We calculated the Fermi velocity and density of states near the Fermi level of 20 crystals of two elements at the LDA level with ABINIT. The values are listed in the table below. All calculations used structures that had been relaxed beforehand with r2SCAN. We note that the mean atomic mass follows from the composition and was not computed.

\begin{tabular}{lrrr}
\hline
crystal & mean Fermi velocity (×10⁵ m/s) & DOS within 0.2 eV of the Fermi level (states/eV per atom) & mean atomic mass (u) \\
\hline
WB (Cmcm) & 6.592 & 0.4 & 97.33 \\
TaIr3 (Cu3Au type) & 6.007 & 0.4 & 189.40 \\
HfCl2 (fluorite) & 1.972 & 1.3 & 83.13 \\
NiRu (R-3m) & 3.603 & 1.4 & 79.88 \\
NbP (rock salt) & 6.585 & 0.8 & 61.94 \\
HfF2 (I4/mmm) & 3.763 & 0.5 & 72.16 \\
MoP (WC type) & 5.995 & 0.4 & 63.46 \\
HfN (rock salt) & 10.945 & 0.3 & 96.25 \\
AlMo (Cmmm) & 6.064 & 0.6 & 61.47 \\
ZrN (rock salt) & 10.174 & 0.3 & 52.62 \\
MoB (Cmcm) & 5.773 & 0.5 & 53.38 \\
NaS (CsCl type) & 5.090 & 0.9 & 27.52 \\
AuSn (NiAs type) & 11.369 & 0.3 & 157.84 \\
CuSn (NiAs type) & 11.193 & 0.3 & 91.13 \\
CoSi2 (fluorite) & 7.518 & 0.3 & 38.37 \\
TaCu (P4/nmm) & 3.092 & 0.9 & 122.25 \\
CoO (rock salt) & 1.388 & 2.0 & 37.47 \\
GaRu (CsCl type) & 4.862 & 0.9 & 85.40 \\
CuPt (NiAs type) & 2.615 & 1.3 & 129.31 \\
CdTe (rock salt) & 5.605 & 0.5 & 120.00 \\
\hline
\end{tabular}

The Fermi velocity ranges from 1.388 ×10⁵ m/s for CoO to 11.369 ×10⁵ m/s for AuSn. In most cases, a crystal whose density of states near the Fermi level is higher has a Fermi velocity that is lower.

NbP and HfF2 depart from this trend: NbP has the higher density of states near the Fermi level (0.8 states/eV per atom against 0.5 states/eV per atom), yet its Fermi velocity is higher (6.585 ×10⁵ m/s against 3.763 ×10⁵ m/s). The same departure from the trend is seen for AlMo and MoP: the density of states near the Fermi level is higher for AlMo (0.6 states/eV per atom) than for MoP (0.4 states/eV per atom), but the Fermi velocity of AlMo (6.064 ×10⁵ m/s) is higher than that of MoP (5.995 ×10⁵ m/s).